Listed in the table are the shear modulus, elastic constant C11, volume per atom and bulk modulus of 11 crystals that contain tantalum, computed with PET-OMat-S using the UPET code. Whether all of these crystals can be made is not something these calculations can answer. Some of them exist only on paper.

```
crystal     structure  shear modulus (GPa)  C11 (GPa)  volume per atom (Å³)  bulk modulus (GPa)
Zr2Ta3           R-3m                   17      164.3                19.793               133.3
ScTaMnCo         P4mm                   70      286.9                14.840               153.3
ZrTaC            P3m1                   72      327.6                15.460               166.5
Ta2NbCo8Mo       P3m1                   99      368.7                12.492               206.1
Ta3AlNi8          R3m                   85      336.1                12.628               212.2
Ta3Al4C6         R-3m                  135      397.0                11.361               213.4
TaFeRu2       Heusler                   88      315.9                14.719               226.4
TaCo4W          F-43m                  119      368.2                12.302               232.0
Ta3VCrC5          R3m                  169      505.8                10.315               275.4
Ti3Ta3C4N2       P4mm                  167      501.6                10.606               284.1
Ta5MoN6         P-6m2                  205      622.9                10.829               343.1
```

If you sort the table by volume per atom, you will find that a larger volume per atom generally means a lower shear modulus. Look at ZrTaC and ScTaMnCo to see that the rule is not strict: ZrTaC has a larger volume per atom (15.460 Å³ against 14.840 Å³), but a higher shear modulus (72 GPa against 70 GPa). Of all the crystals in the table, Zr2Ta3 has the largest volume per atom, at 19.793 Å³, and Ta3VCrC5 the smallest volume per atom, at 10.315 Å³.